### Point defects in crystals that contain chlorine: outward shift of the neighbours and maximum atomic spin moment

The table lists outward shift of the neighbours and maximum atomic spin moment for 6 point defects in crystals that contain chlorine, calculated with PBE+D3(BJ) in the unnamed plane-wave code.

```json
[
  {"crystal": "VBrCl", "crystal structure": "Cm", "defect": "Cl-on-Br antisite, cell of 36 atoms", "mean outward shift of neighbours (Å)": -0.017, "max. spin moment of an atom (μB)": 2.33},
  {"crystal": "TiCl3", "crystal structure": "R-3", "defect": "Ti vacancy, cell of 31 atoms", "mean outward shift of neighbours (Å)": 0.051, "max. spin moment of an atom (μB)": 0.82},
  {"crystal": "CdCl2", "crystal structure": "R-3m", "defect": "Cd vacancy, cell of 47 atoms", "mean outward shift of neighbours (Å)": 0.059, "max. spin moment of an atom (μB)": 0.17},
  {"crystal": "MgCl2", "crystal structure": "CdI2 type", "defect": "Mg vacancy, cell of 26 atoms", "mean outward shift of neighbours (Å)": 0.061, "max. spin moment of an atom (μB)": 0.24},
  {"crystal": "ScCl3", "crystal structure": "R-3", "defect": "Cl vacancy, +1.5% biaxial strain in the (0001) plane, cell of 31 atoms", "mean outward shift of neighbours (Å)": 0.422, "max. spin moment of an atom (μB)": 0.14},
  {"crystal": "Ta2Br5Cl3", "crystal structure": "Cm", "defect": "Br vacancy (site 2 of 3), cell of 29 atoms", "mean outward shift of neighbours (Å)": 0.461, "max. spin moment of an atom (μB)": 0.21}
]
```

The largest outward shift of the neighbours in the table belongs to the Br vacancy in Ta2Br5Cl3 (0.461 Å), the smallest to the Cl-on-Br antisite in VBrCl (−0.017 Å). On the whole, maximum atomic spin moment and outward shift of the neighbours move in opposite directions here: where the maximum atomic spin moment is larger, the outward shift of the neighbours is mostly smaller. A departure from this pattern is seen for the Mg vacancy in MgCl2 and the Cd vacancy in CdCl2. Their maximum atomic spin moments are 0.24 μB and 0.17 μB, so the Mg vacancy in MgCl2 has the larger maximum atomic spin moment, but the outward shifts of the neighbours are 0.061 Å and 0.059 Å, so the outward shift of the neighbours of the Mg vacancy in MgCl2 is larger.